Crystals that contain aluminium and their elastic constant C12, volume per atom and elastic constant C33

This section reports the elastic constant C12, volume per atom and elastic constant C33 of 10 crystals that contain aluminium. The values were computed at the PET-MAD-S 1.6 level using UPET 0.3.1.

```
crystal	structure	C12 (GPa)	volume per atom (Å³)	C33 (GPa)
Al3In3Sb4N2	P3m1	44	25.018	122
Al3B2Sb3As2	R3m	38	22.520	170
AlIn2As2N	P3m1	49	21.790	159
AlCuSeS	R3m	59	20.070	88
HfTaAl2	P3m1	163	18.021	249
Al6CuPt2	P-3m1	87	16.844	188
Al3Cu4Ag3	P3m1	84	14.479	181
Al6AsN5	P3m1	99	12.223	90
ScAl3C3	P6_3/mmc	89	11.617	288
Al5In2BN8	P3m1	259	11.114	388
```

The volume per atom ranges from 11.114 Å³ for Al5In2BN8 to 25.018 Å³ for Al3In3Sb4N2. Where the volume per atom is larger, the elastic constant C12 is mostly lower. HfTaAl2 and Al3Cu4Ag3 run against this tendency. HfTaAl2 has the larger volume per atom (18.021 Å³ against 14.479 Å³), yet its elastic constant C12 is higher (163 GPa against 84 GPa).